### Crystals that contain aluminium: cohesive energies

This table covers 10 crystals that contain aluminium. Their cohesive energies were calculated in VASP 6.6.1 at the r2SCAN level. All crystal structures used here come from an earlier relaxation with HSE06. No calculation is needed for the mean atomic mass, which the formula fixes. As with all such calculations, it remains open whether all of these crystals can be made. Several exist only on paper.

```
crystal    structure  mean atomic mass (u)  cohesive energy (eV/atom)
ZnAlSbSe         R3m                    73                       3.06
AlAuS2          P3m1                    72                       3.90
AlCdAsS          R3m                    62                       3.38
ZnAlAsSe         R3m                    62                       3.35
AlB2SbAs2       P3m1                    53                       3.99
AlAgS2          P3m1                    50                       3.93
AlAgO2          R-3m                    42                       5.21
AlB2SbP2        P3m1                    39                       4.28
AlCuS2          R-3m                    39                       4.19
AlCuO2          R-3m                    31                       5.57
```

On the whole, entries whose cohesive energy is higher show a lower mean atomic mass. AlAuS2 runs against this trend: its cohesive energy is higher than that of ZnAlAsSe (3.90 eV/atom against 3.35 eV/atom), yet its mean atomic mass, at 72 u, is higher than the 62 u of ZnAlAsSe. AlAuS2 and AlAgS2 have nearly the same cohesive energy (3.90 eV/atom and 3.93 eV/atom) but clearly different mean atomic masses (72 u and 50 u).